Tabulated are calculated change in volume per atom and distance to the site's neighbours (r2SCAN, GPAW 26.7.0) for 7 point defects in crystals that contain cadmium.

```
crystal     crystal structure    defect  change in volume (%)  mean distance to neighbours (Å)
HgCdSe2                Pmn2_1    25% Bi                  3.99                             2.92
Li2CdAu               Heusler    25% Hg                  2.68                             2.82
HgCdTe2                 P-4m2    25% In                  2.27                             2.88
ZnCdTeSe                 Pmm2    25% In                  2.09                             2.81
Cd3SeS2                I4/mmm    25% As                  1.54                             2.78
Cd5HgTe3S3               P3m1  11.1% Bi                  0.25                             2.83
BaCdSbF                P4/nmm    25% Si                 -2.48                             2.74
```

Where the change in volume per atom is larger, the distance to the site's neighbours is usually larger too. Counter to this, the distance to the site's neighbours of ZnCdTeSe with 25% In (2.81 Å) is smaller than that of Cd5HgTe3S3 with 11.1% Bi (2.83 Å), although ZnCdTeSe with 25% In has the larger change in volume per atom (2.09 % against 0.25 %). Extremes of distance to the site's neighbours: HgCdSe2 with 25% Bi at 2.92 Å and BaCdSbF with 25% Si at 2.74 Å. The mean distance to the site's neighbours is 2.88 Å for the 3 crystals that contain mercury and 2.79 Å for all others.